Computed outward shift of the neighbours, maximum shift of a host atom and defect formation energy for point defects in crystals that contain tantalum

Runs in MACE with MACE-MPA-0 gave the outward shift of the neighbours, maximum shift of a host atom and defect formation energy of the 9 point defects in crystals that contain tantalum listed in the table.

\begin{tabular}{lrrrrr}
\hline
crystal & crystal structure & defect & mean outward shift of neighbours (Å) & max. shift of a host atom (Å) & defect formation energy (eV) \\
\hline
KLiTa2O6 & Pmm2 & O vacancy (site 3 of 4), cell of 29 atoms & 0.2 & 0.274 & 5.47 \\
TaSiC2 & R3m & Ta-on-Si antisite, cell of 28 atoms & 0.2 & 0.194 & -0.12 \\
K2TaNbO6 & P4/mmm & O vacancy (next to 2 Ta), cell of 39 atoms & 0.1 & 0.129 & 4.98 \\
SrTa2O6 & P4/mmm & Sr vacancy, cell of 35 atoms & 0.1 & 0.080 & 7.82 \\
Ta3Ni2Si & Fd-3m & Ta vacancy, cell of 23 atoms & 0.0 & 0.065 & 2.63 \\
Ta2W2CN & P2/m & N vacancy, cell of 23 atoms & 0.0 & 0.047 & 2.03 \\
Ta2W & P4/mmm & W-on-Ta antisite (next to 8 Ta), cell of 24 atoms & 0.0 & 0.025 & -0.28 \\
TaNbC2 & R-3m & Ta-on-Nb antisite, cell of 28 atoms & 0.0 & 0.022 & -0.19 \\
Ti2TaNbC4 & R3m & Ta-on-Nb antisite, cell of 32 atoms & 0.0 & 0.018 & -0.27 \\
\hline
\end{tabular}

In most cases, a crystal with a larger maximum shift of a host atom also showed a higher defect formation energy. One case ran the other way: the Ta-on-Si antisite in TaSiC2, with the larger maximum shift of a host atom (0.194 Å against 0.080 Å for the Sr vacancy in SrTa2O6), had a defect formation energy of -0.12 eV, lower than the 7.82 eV of the Sr vacancy in SrTa2O6. At the top of the range for defect formation energy stood the Sr vacancy in SrTa2O6 with 7.82 eV, and at the bottom stood the W-on-Ta antisite in Ta2W with -0.28 eV.